# Point defects in crystals that contain sulfur with their calculated maximum atomic spin moment, maximum shift of a host atom and gap between filled and empty levels

Listed are 7 point defects in crystals that contain sulfur and their maximum atomic spin moment, maximum shift of a host atom and gap between filled and empty levels. The calculations used r2SCAN+D4 and were carried out in the unnamed plane-wave code.

| crystal | crystal structure | defect | max. spin moment of an atom (μB) | max. shift of a host atom (Å) | gap between filled and empty levels (eV) |
|---|---|---|---|---|---|
| Cu2AgAsS4 | I-42m | S-on-As antisite, cell of 40 atoms | 0.11 | 0.108 | 0.064 |
| CdSbS2Br | C2/m | Sb vacancy, cell of 29 atoms | 0.10 | 0.810 | 0.000 |
| KBiS2 | R-3m | Bi vacancy, cell of 27 atoms | 0.16 | 0.211 | 0.000 |
| MgCdS2 | P3m1 | Cd vacancy, cell of 35 atoms | 0.27 | 0.117 | 0.000 |
| MgCd5S6 | P3m1 | Cd vacancy (site 3 of 5), cell of 47 atoms | 0.36 | 0.098 | 0.000 |
| Na2SO4 | Fddd | Na vacancy, cell of 41 atoms | 0.07 | 0.344 | 0.000 |
| Ga3InS4 | P3m1 | Ga vacancy (site 1 of 3), cell of 31 atoms | 0.08 | 0.707 | 0.000 |

The maximum shift of a host atom mostly runs against the maximum atomic spin moment. A larger maximum atomic spin moment usually comes with a smaller maximum shift of a host atom. Compare the Sb vacancy in CdSbS2Br with the Na vacancy in Na2SO4. With 0.10 μB against 0.07 μB, the Sb vacancy in CdSbS2Br has the larger maximum atomic spin moment. Its maximum shift of a host atom, however, is larger, at 0.810 Å against 0.344 Å. The maximum shift of a host atom is largest for the Sb vacancy in CdSbS2Br, at 0.810 Å, and smallest for the Cd vacancy in MgCd5S6, at 0.098 Å.